Below are calculated bulk modulus, Debye temperature and mean nearest-neighbour distance for 12 crystals of four elements. The method throughout is PBEsol+U, and the code is the unnamed code.

| crystal | structure | bulk modulus (GPa) | elastic Debye temperature (K) | mean nearest-neighbour distance (Å) |
|---|---|---|---|---|
| BaCaZr2O6 | Fm-3m | 164.8 | 572.6 | 2.24 |
| Ba2ZrTiO6 | P4/mmm | 168.4 | 569.2 | 2.17 |
| KLaZr2O6 | P4/mmm | 166.8 | 548.9 | 2.22 |
| KLaSn2O6 | P4/mmm | 157.3 | 519.0 | 2.18 |
| Ba2ZrSnO6 | P4/mmm | 157.8 | 516.0 | 2.24 |
| BaCaHf2O6 | Fm-3m | 171.4 | 505.4 | 2.23 |
| Ba2ZrHfO6 | P4/mmm | 166.2 | 505.1 | 2.25 |
| BaSrHf2O6 | Cmmm | 161.7 | 484.2 | 2.20 |
| Mg3Zn2CdO6 | P31m | 124.4 | 419.1 | 1.99 |
| HfTiPb2O6 | P4mm | 125.1 | 317.9 | 2.05 |
| AlGaCu2Te4 | I-4 | 55.4 | 236.4 | 2.58 |
| Mg3Zn2CdSe6 | P31m | 53.1 | 229.9 | 2.50 |

No crystal in the table has a Debye temperature above that of BaCaZr2O6 (572.6 K) or below that of Mg3Zn2CdSe6 (229.9 K). On the whole, the bulk modulus goes up as the Debye temperature goes up. Expect some exceptions.

An exception to watch for is BaCaZr2O6. Its Debye temperature of 572.6 K is above the 505.4 K of BaCaHf2O6, and still its bulk modulus (164.8 GPa) is lower than that of BaCaHf2O6 (171.4 GPa). The mean Debye temperature is 542.4 K among the 5 crystals that contain zirconium and 387.4 K among the rest.